Calculations with LDA, carried out in VASP, provided the band gap and electron affinity of the 13 films with (010) faces given in the table. Prior to these calculations, all structures had been relaxed with PBE.

\begin{tabular}{lrrrr}
\hline
crystal & crystal structure & film & band gap (eV) & electron affinity (eV) \\
\hline
ZrO2(010) & P2\_1/c & 10.5 Å & 2.120 & 1.860 \\
Ba2Sn(010) & Pnma & 11.4 Å & 0.182 & 2.474 \\
MgSiN2(010) & Pna2\_1 & 16.2 Å & 2.975 & 2.798 \\
MgSn2O3(010) & P2\_1/m & 8.0 Å & 1.397 & 3.542 \\
AlH3(010) & Pnnm & 11.1 Å & 2.563 & 3.708 \\
Si4GeSn(010) & Imm2 & 8.1 Å, H-capped & 0.801 & 3.817 \\
Zn2CdSe2S(010) & Cm & 4.1 Å & 2.171 & 3.960 \\
Sn2Sb2Se5(010) & Cm & 11.8 Å & 0.878 & 4.117 \\
Cd4SeS3(010) & Cm & 4.2 Å & 2.179 & 4.143 \\
Ge4SnTe4S(010) & Cm & 4.2 Å & 0.807 & 4.204 \\
ZrHf3O8(010) & Cmmm & 10.4 Å & 2.606 & 4.712 \\
SiO2(010) & Cc & 8.8 Å & 1.573 & 5.371 \\
NbVO5(010) & Cm & 9.3 Å & 1.628 & 5.468 \\
\hline
\end{tabular}

The largest electron affinity in the table is found for NbVO5(010), at 5.468 eV, and the smallest for ZrO2(010), at 1.860 eV. For the crystals in the table, the band gap gives no clear indication of the electron affinity.